The following table collects the maximum shift of a host atom, density of states near the Fermi level and outward shift of the neighbours for 7 point defects in crystals that contain tungsten. Every entry comes from a calculation with rev-vdW-DF2 in VASP 6.6.1.

```
crystal   crystal structure                                            defect  max. shift of a host atom (Å)  DOS within 0.4 eV of the Fermi level (states/eV per atom)  mean outward shift of neighbours (Å)
HfWSe2S2               P3m1  S-on-Se antisite (next to 3 W), cell of 24 atoms                          0.032                                                      0.194                                 -0.03
TaWSe4                P-6m2               Se-on-Ta antisite, cell of 24 atoms                          0.153                                                      0.223                                  0.12
NbWS4                 P-6m2                      Nb vacancy, cell of 23 atoms                          0.062                                                      0.279                                  0.04
NbWTeSe3               P3m1                      Nb vacancy, cell of 23 atoms                          0.085                                                      0.362                                  0.04
NbWSe2S2              P-6m2                S-on-Se antisite, cell of 24 atoms                          0.026                                                      0.391                                 -0.03
NbWTe4                P-6m2               Te-on-Nb antisite, cell of 24 atoms                          0.612                                                      0.410                                  0.27
NbWSe4                P-6m2                Nb-on-W antisite, cell of 24 atoms                          0.030                                                      0.590                                  0.03
```

The largest maximum shift of a host atom in the table belongs to the Te-on-Nb antisite in NbWTe4 (0.612 Å). The smallest belongs to the S-on-Se antisite in NbWSe2S2 (0.026 Å). Now compare outward shift of the neighbours with maximum shift of a host atom. On the whole, the crystals with a larger outward shift of the neighbours are also the ones whose maximum shift of a host atom is larger. An exception appears with the Nb-on-W antisite in NbWSe4 and the S-on-Se antisite in HfWSe2S2. Although the Nb-on-W antisite in NbWSe4 has the larger outward shift of the neighbours (0.03 Å against -0.03 Å), its maximum shift of a host atom of 0.030 Å is smaller than the 0.032 Å of the S-on-Se antisite in HfWSe2S2. Among the crystals, 3 contain sulfur. Their maximum shift of a host atom averages 0.040 Å, and that of the other crystals averages 0.220 Å.